**Crystals of space group R3: computed lattice parameter c, band gap and mean nearest-neighbour distance**

We calculated lattice parameter c, band gap and mean nearest-neighbour distance for 11 crystals of space group R3 with PBE+D3(BJ) in Quantum ESPRESSO 7.5, and the results are collected in the table below.

| crystal | c (Å) | band gap (eV) | mean nearest-neighbour distance (Å) |
|---|---|---|---|
| BiSbI6 | 20.539 | 2.1 | 3.0419 |
| SbAsI6 | 20.151 | 1.9 | 2.8909 |
| LaAsI6 | 20.138 | 2.4 | 2.9171 |
| SnPbI6 | 19.778 | 0.6 | 2.9490 |
| CdSnBr6 | 18.742 | 1.7 | 2.6679 |
| CdPO3 | 18.545 | 1.4 | 1.7010 |
| CdGeBr6 | 18.316 | 1.3 | 2.5490 |
| Sn3Se4S2 | 17.760 | 0.5 | 2.6565 |
| ZnPO3 | 17.488 | 1.9 | 1.6551 |
| ZnCdP2O6 | 17.298 | 1.5 | 1.6822 |
| SnPbCl6 | 16.969 | 2.5 | 2.5239 |

Of all the crystals listed, BiSbI6 has the largest mean nearest-neighbour distance (3.0419 Å) and ZnPO3 the smallest (1.6551 Å). In most cases a larger lattice parameter c goes along with a larger mean nearest-neighbour distance. SbAsI6 and SnPbI6 are a case where it does not hold. SbAsI6 has 20.151 Å for lattice parameter c and SnPbI6 has 19.778 Å, yet the mean nearest-neighbour distance of SbAsI6 is smaller, at 2.8909 Å against 2.9490 Å. The same kind of exception shows up for CdPO3 and Sn3Se4S2. Although CdPO3 has the larger lattice parameter c of the two (18.545 Å vs. 17.760 Å), its mean nearest-neighbour distance of 1.7010 Å is smaller than the 2.6565 Å of Sn3Se4S2.